The table reports band gap and effective electron mass for 8 crystals of space group Cmmm. These values were not measured but calculated, with r2SCAN in VASP 6.6.1. The calculations were carried out on structures that had already been relaxed with PBE.

| crystal | band gap (eV) | electron mass (mₑ) |
|---|---|---|
| Ba2SrHf3O9 | 4.2 | 0.5 |
| Mg2Cd2SeS3 | 0.5 | 0.2 |
| Ba2Br2O | 3.3 | 0.6 |
| Ba3Ti2SnO9 | 2.6 | 2.3 |
| Ba2I2O | 3.1 | 0.6 |
| YSc6InN8 | 0.8 | 0.3 |
| Li4BrCl3 | 6.3 | 0.5 |
| LiNiF4 | 0.4 | 1.6 |

Values of the effective electron mass range from 0.2 mₑ for Mg2Cd2SeS3 to 2.3 mₑ for Ba3Ti2SnO9. A clear correlation between band gap and effective electron mass is not found in the present data.